Density and lattice parameter a of crystals of the WC type

The following table holds calculated density and lattice parameter a for 16 crystals of the WC type. We run all calculations with MACE-MPA-0 in MACE.

| crystal | density (g/cm³) | a (Å) |
|---|---|---|
| ZrTe | 7.8 | 3.74 |
| HfTe | 11.0 | 3.73 |
| GeS | 4.2 | 3.67 |
| TiTe | 6.9 | 3.62 |
| TiP | 4.2 | 3.33 |
| InPd | 9.7 | 3.26 |
| ZrHf | 9.7 | 3.22 |
| MoGe | 9.0 | 3.09 |
| TiC | 4.6 | 3.01 |
| CuAu | 14.0 | 2.86 |
| TiCo | 6.5 | 2.81 |
| LiPt | 11.7 | 2.76 |
| AlNi | 5.7 | 2.75 |
| AlCo | 5.9 | 2.72 |
| LiRh | 6.8 | 2.68 |
| FeCo | 8.2 | 2.55 |

In this table, lattice parameter a and density show no clear relation. The 3 crystals that contain tellurium have a mean lattice parameter a of 3.70 Å, the others one of 2.98 Å.

Of all crystals in the table, ZrTe has the largest lattice parameter a (3.74 Å) and FeCo the smallest (2.55 Å). The series TiTe 3.62 Å, ZrTe 3.74 Å, HfTe 3.73 Å replaces one element by the next one down its group, yet the lattice parameter a follows no steady trend.